For each of 10 crystals that contain nitrogen, the table gives the Young's modulus and transverse speed of sound as calculated with CHGNet 0.3.0 in the chgnet package.

```
crystal  structure  Young's modulus (GPa)  transverse speed of sound (km/s)
InN       wurtzite                   80.6                             2.113
ZnGeN2        P3m1                  110.8                             2.685
ZnSnN2        P3m1                   76.5                             2.112
Hf4C3N       Pm-3m                  240.8                             2.629
Si3N4        I-43d                  312.1                             6.008
ScN      rock salt                  177.5                             3.974
Sc2AlN3       Immm                  204.3                             4.339
MnNF        Pmn2_1                   92.6                             2.746
WN        wurtzite                  108.4                             1.656
Ga4As3N      P-43m                   28.1                             1.393
```

Values of transverse speed of sound range from 1.393 km/s for Ga4As3N to 6.008 km/s for Si3N4. As a tendency, a higher Young's modulus goes with a higher transverse speed of sound. For Hf4C3N and ScN the order is different: Hf4C3N has the higher Young's modulus (240.8 GPa versus 177.5 GPa), while its transverse speed of sound (2.629 km/s) is lower than that of ScN (3.974 km/s).